Computed change in volume per atom, density of states near the Fermi level and distance to the site's neighbours for a set of point defects in crystals that contain niobium

For 6 point defects in crystals that contain niobium, the change in volume per atom, density of states near the Fermi level and distance to the site's neighbours listed here were obtained from calculations with PBEsol, carried out in Quantum ESPRESSO.

```json
[
  {"crystal": "TaNb3As2P2", "crystal structure": "Cm", "defect": "25% S", "change in volume (%)": -0.33, "DOS within 0.4 eV of the Fermi level (states/eV per atom)": 0.28, "mean distance to neighbours (Å)": 2.52},
  {"crystal": "Nb3Al", "crystal structure": "Pm-3n", "defect": "12.5% Zn", "change in volume (%)": -0.22, "DOS within 0.4 eV of the Fermi level (states/eV per atom)": 1.26, "mean distance to neighbours (Å)": 2.88},
  {"crystal": "NbSiC2", "crystal structure": "R3m", "defect": "B-doped, cell of 28 atoms", "change in volume (%)": -2.43, "DOS within 0.4 eV of the Fermi level (states/eV per atom)": 0.38, "mean distance to neighbours (Å)": 1.76},
  {"crystal": "Ti3NbO8", "crystal structure": "Cmmm", "defect": "12.5% N", "change in volume (%)": 0.59, "DOS within 0.4 eV of the Fermi level (states/eV per atom)": 0.00, "mean distance to neighbours (Å)": 1.93},
  {"crystal": "NbMoN2", "crystal structure": "Pmm2", "defect": "6.25% C", "change in volume (%)": 0.21, "DOS within 0.4 eV of the Fermi level (states/eV per atom)": 0.36, "mean distance to neighbours (Å)": 2.19},
  {"crystal": "TiNbB4", "crystal structure": "P6/mmm", "defect": "P-doped, cell of 24 atoms", "change in volume (%)": 3.39, "DOS within 0.4 eV of the Fermi level (states/eV per atom)": 0.31, "mean distance to neighbours (Å)": 1.90}
]
```

No clear relation between the distance to the site's neighbours and the density of states near the Fermi level can be discerned in this table. Of the crystals in the table, Nb3Al with 12.5% Zn has the largest distance to the site's neighbours, at 2.88 Å, and B-doped NbSiC2 the smallest, at 1.76 Å.